The following table gives the mean nearest-neighbour distance, shear modulus and Poisson's ratio of 19 crystals of space group Cm, as calculated with PET-OMat-S+D3(BJ) in UPET.

| crystal | mean nearest-neighbour distance (Å) | shear modulus (GPa) | Poisson's ratio |
|---|---|---|---|
| Ga2In4Se3S3 | 2.5536 | 15 | 0.2689 |
| GaIn5Se5S | 2.5839 | 16 | 0.2626 |
| GeSn2Se5S | 2.6095 | 16 | 0.2958 |
| GaInSeS | 2.4458 | 16 | 0.2639 |
| InBi2SbTeSe5 | 2.8182 | 17 | 0.2914 |
| Al4Se3S | 2.4024 | 18 | 0.2430 |
| Bi5SbTe8Se | 3.0642 | 18 | 0.3023 |
| ZrHfSn4Se4S8 | 2.6020 | 23 | 0.2605 |
| Hf2SnSe3S3 | 2.5922 | 23 | 0.2508 |
| Si2AsP | 2.2996 | 31 | 0.1507 |
| Mo3TeSe4S | 2.5032 | 34 | 0.2357 |
| Al2Ga5InAs8 | 2.4659 | 36 | 0.2633 |
| W2Mo2SeS7 | 2.4121 | 37 | 0.2387 |
| Al5As4P | 2.4178 | 40 | 0.2734 |
| AlGa2SbP2 | 2.4014 | 40 | 0.2588 |
| AlGa4AsP4 | 2.3657 | 48 | 0.2501 |
| In4B3P7 | 2.1564 | 50 | 0.2661 |
| Al4B3P7 | 2.0957 | 69 | 0.2417 |
| B2PN | 1.6034 | 105 | 0.2612 |

Among these crystals, Ga2In4Se3S3 had the lowest shear modulus (15 GPa) and B2PN the highest (105 GPa). Crystals with a higher shear modulus generally had a smaller mean nearest-neighbour distance.

An exception to this tendency was Bi5SbTe8Se: its shear modulus was higher than that of Ga2In4Se3S3 (18 GPa against 15 GPa), yet its mean nearest-neighbour distance was larger (3.0642 Å against 2.5536 Å). The tendency was also broken by ZrHfSn4Se4S8, whose shear modulus of 23 GPa was higher than the 16 GPa of GaInSeS, even though its mean nearest-neighbour distance was larger, at 2.6020 Å compared with 2.4458 Å for GaInSeS. Among the crystals in the table, 3 contain boron. Their mean shear modulus was 75 GPa, while that of the others was 27 GPa.